Crystals of space group C2/m: volume per atom and density

For 8 crystals of space group C2/m, the table gives the volume per atom and density as calculated with PBEsol. The calculations were run in VASP. The mean atomic mass column does not come from the calculations but from the chemical formula.

```
crystal      volume per atom (Å³)  density (g/cm³)  mean atomic mass (u)
TiO                         10.45            5.074                  31.9
GaP                         17.07            4.898                  50.3
Mo2H                        11.03            9.681                  64.3
Ba4ZrHf3O12                 14.42            7.877                  68.4
NaI                         35.02            3.554                  74.9
InSe                        25.80            6.236                  96.9
Sn                          26.02            7.576                 118.7
SrY2Bi2                     34.79            6.524                 136.7
```

The smallest volume per atom belongs to TiO, at 10.45 Å³. The largest belongs to NaI, at 35.02 Å³. Crystals with a larger volume per atom mostly have a higher mean atomic mass as well. This does not hold for NaI and Sn. Although NaI has a larger volume per atom, 35.02 Å³ against 26.02 Å³, its mean atomic mass of 74.9 u is lower than the 118.7 u of Sn. Compare NaI and SrY2Bi2. Their volumes per atom are 35.02 Å³ and 34.79 Å³, nearly equal, but their mean atomic masses are 74.9 u and 136.7 u.